Computed density, band gap and mean nearest-neighbour distance of selected crystals of space group R3 that contain tin

The density, band gap and mean nearest-neighbour distance in this table were calculated for 6 crystals of space group R3 that contain tin with LDA. The calculations were run in GPAW. The mean atomic mass follows from the formula, so it is not a calculated result.

| crystal | density (g/cm³) | band gap (eV) | mean nearest-neighbour distance (Å) | mean atomic mass (u) |
|---|---|---|---|---|
| Zn2SiSnO6 | 6.5 | 2.400 | 1.8496 | 37 |
| Cu2GeSnO6 | 6.8 | 0.000 | 1.9399 | 41 |
| Zn4CdSnO6 | 6.5 | 1.588 | 1.9786 | 49 |
| MgZnSn2O6 | 6.4 | 2.184 | 2.0083 | 42 |
| Si11Sn | 2.9 | 0.252 | 2.3522 | 36 |
| Ge7Sn | 6.1 | 0.000 | 2.4718 | 78 |

The mean nearest-neighbour distance and the density tend to move in opposite directions: a larger mean nearest-neighbour distance usually comes with a lower density. Cu2GeSnO6 goes against this trend. Its mean nearest-neighbour distance is larger than that of Zn2SiSnO6, 1.9399 Å against 1.8496 Å. Yet its density is higher, 6.8 g/cm³ against 6.5 g/cm³. Of all entries, Si11Sn has the lowest density at 2.9 g/cm³, and Cu2GeSnO6 the highest at 6.8 g/cm³. Band gaps calculated with LDA are usually smaller than measured ones.